The band gaps of crystals of space group Fmm2 from calculation

This table holds calculated band gaps for 6 crystals of space group Fmm2. The calculations used HSE06 and were run in the unnamed plane-wave code. I took the structures from an earlier relaxation with r2SCAN. Unlike the other columns, the mean atomic mass follows from the formula alone and needs no calculation.

```
crystal       band gap (eV)  mean atomic mass (u)
Zn2AlAgS2O2             1.3                 45.22
Si3Sn                   0.6                 50.74
TiZnCu2Se2S2            1.3                 57.80
SiSn3                   0.2                 96.05
VPdPt                   0.0                117.48
Hg2Pb2Te3Se             0.5                159.67
```

Crystals with a higher mean atomic mass mostly have a smaller band gap. The tendency does not hold for TiZnCu2Se2S2 and Si3Sn. With 57.80 u against 50.74 u, TiZnCu2Se2S2 has the higher mean atomic mass, but its band gap, 1.3 eV, is larger than that of Si3Sn, 0.6 eV.